Results for crystals of space group Cm that contain sulfur: static permittivity, electronic permittivity and effective electron mass

Below are 10 crystals of space group Cm that contain sulfur. Their static permittivity, electronic permittivity and effective electron mass come from calculations with r2SCAN, run in the unnamed plane-wave code.

```
crystal        static relative permittivity  electronic relative permittivity  electron mass (mₑ)
Na2LiTaSe3S                            3.49                               2.6                1.69
NaLi2TaSe3S                            3.83                               2.9                1.51
CuAg2SeC3S2N3                          6.23                               3.7                0.54
Al3GaTe2S4                             7.66                               5.3                0.40
GaIn3Te2S4                             8.27                               5.5                0.25
Zn2AlAgSeS3                            8.53                               5.6                0.20
Mg2Cd2Te3S                             8.85                               5.8                0.18
Zn2AlAgSe3S                            8.99                               6.1                0.16
CaCu2SiSeS3                           10.53                               6.4                0.38
La4C4S3O                              16.63                               5.3                2.31
```

The effective electron mass is largest for La4C4S3O (2.31 mₑ) and smallest for Zn2AlAgSe3S (0.16 mₑ). The electronic permittivity and the effective electron mass tend to move in opposite directions. A crystal with a higher electronic permittivity usually has a smaller effective electron mass. CaCu2SiSeS3 and Zn2AlAgSeS3 go against this tendency. CaCu2SiSeS3 has the higher electronic permittivity of the two (6.4 and 5.6), but its effective electron mass of 0.38 mₑ is larger than that of Zn2AlAgSeS3, which is 0.20 mₑ. Of the crystals in the table, 3 contain aluminium. These have a mean effective electron mass of 0.25 mₑ. The other crystals have a mean of 0.98 mₑ.